Calculated lattice parameter a and maximum zone-centre phonon frequency without LO shift for crystals with the rock-salt structure

What follows are calculated lattice parameter a and maximum zone-centre phonon frequency without LO shift for 15 crystals with the rock-salt structure. I did the calculations in the unnamed code at the r2SCAN+D3(BJ)-ATM level.

| crystal | a (Å) | max. phonon at Γ, no LO shift (cm⁻¹) |
|---|---|---|
| NaI | 6.40 | 125 |
| NaBr | 5.90 | 147 |
| CaTe | 6.34 | 164 |
| NaCl | 5.57 | 183 |
| CaSe | 5.90 | 186 |
| MgSe | 5.44 | 192 |
| KF | 5.29 | 201 |
| SrO | 5.14 | 220 |
| MgS | 5.18 | 247 |
| ZnO | 4.26 | 248 |
| NaF | 4.57 | 270 |
| CaO | 4.78 | 290 |
| MgO | 4.19 | 408 |
| TiN | 4.22 | 530 |
| NaH | 4.75 | 567 |

The spread in maximum zone-centre phonon frequency without LO shift is set by NaH, at 567 cm⁻¹, and NaI, at 125 cm⁻¹. Where the maximum zone-centre phonon frequency without LO shift is higher, the lattice parameter a is mostly smaller. One case that goes against this is CaO and ZnO: CaO has the higher maximum zone-centre phonon frequency without LO shift of the two (290 cm⁻¹ against 248 cm⁻¹), yet its lattice parameter a of 4.78 Å is larger than the 4.26 Å of ZnO. The same happens with NaH and MgO. The maximum zone-centre phonon frequency without LO shift is 567 cm⁻¹ for NaH and 408 cm⁻¹ for MgO, so the maximum zone-centre phonon frequency without LO shift of NaH is higher, and still the lattice parameter a of NaH (4.75 Å) is larger than that of MgO (4.19 Å). The series NaF 270 cm⁻¹, NaCl 183 cm⁻¹, NaBr 147 cm⁻¹, NaI 125 cm⁻¹ shows the maximum zone-centre phonon frequency without LO shift dropping steadily as the element moves down the group.